Listed below are 10 films with (110) faces, each with its band gap, ionisation energy and electron affinity, all calculated with PBEsol as implemented in VASP 6.6.1.

```
crystal          crystal structure                     film  band gap (eV)  ionisation energy (eV)  electron affinity (eV)
CsI(110)                 CsCl type                   19.1 Å           3.49                    4.97                    1.48
C(110)                     diamond          3.8 Å, H-capped           2.78                    3.85                    1.07
YSc4GaN6(110)                    –   9 Å, Ga at the surface           0.30                    4.38                    4.08
PtSnTe4(110)                  Imma                    5.7 Å           0.49                    4.89                    4.41
Sn(110)                    diamond          6.9 Å, H-capped           0.78                    4.63                    3.84
YbH2(110)                     Pnma                    7.4 Å           2.66                    4.64                    1.98
K2AgF3(110)                      –  11 Å, Ag at the surface           1.95                    6.34                    4.38
AlAs(110)                        –   8 Å, As at the surface           1.04                    5.40                    4.35
ZrPtSn2Te8(110)                  –  11 Å, Zr at the surface           0.24                    4.88                    4.65
AlN(110)                 rock salt                   11.5 Å           1.18                    4.58                    3.41
```

Of the crystals listed, CsI(110) has the largest band gap, at 3.49 eV, and ZrPtSn2Te8(110) the smallest band gap, at 0.24 eV. As a rule, though with some exceptions, the crystals with a larger electron affinity are those with a smaller band gap. K2AgF3(110) departs from this trend. Its electron affinity is larger than that of Sn(110) (4.38 eV against 3.84 eV), yet its band gap is larger (1.95 eV against 0.78 eV). For PtSnTe4(110) and K2AgF3(110) the electron affinity is practically the same (4.41 eV and 4.38 eV), whereas the band gap is not (0.49 eV and 1.95 eV). Of the crystals in the table, 3 contain tin. Their mean band gap is 0.50 eV, while that of the remaining crystals is 1.91 eV.